We calculate the minimum direct gaps of 11 crystals that contain germanium with LDA, using SIESTA, and collect the results in the table below. Before these calculations, the crystal structures are relaxed with rVV10. The mean atomic mass follows from the formula alone and is not a result of the calculations.

```
crystal             minimum direct gap (eV)  mean atomic mass (u)
Ge2SeS (Amm2)                         0.819                 64.07
GeTe (rock salt)                      0.478                100.11
GeSnSb4Te8 (R-3m)                     0.202                121.37
GeSb2Te2S2 (R3m)                      0.653                 90.78
Ge3SnTe2Se2 (Pm)                      0.623                 93.72
GeBi2Sb2Te7 (P3m1)                    0.272                135.61
GeBi4Te7 (P-3m1)                      0.384                150.15
ScGe2SbTe5 (P3m1)                     0.442                105.55
ScGe2SbS5 (P3m1)                      0.860                 52.48
Ge2SeS (Pmc2_1)                       1.183                 64.07
InGe2SbS5 (P3m1)                      0.741                 60.24
```

The mean atomic mass and the minimum direct gap run in opposite directions, with a higher mean atomic mass generally going with a smaller minimum direct gap. GeBi4Te7 departs from this trend: its mean atomic mass is higher than that of GeSnSb4Te8 (150.15 u against 121.37 u), yet its minimum direct gap is larger (0.384 eV against 0.202 eV).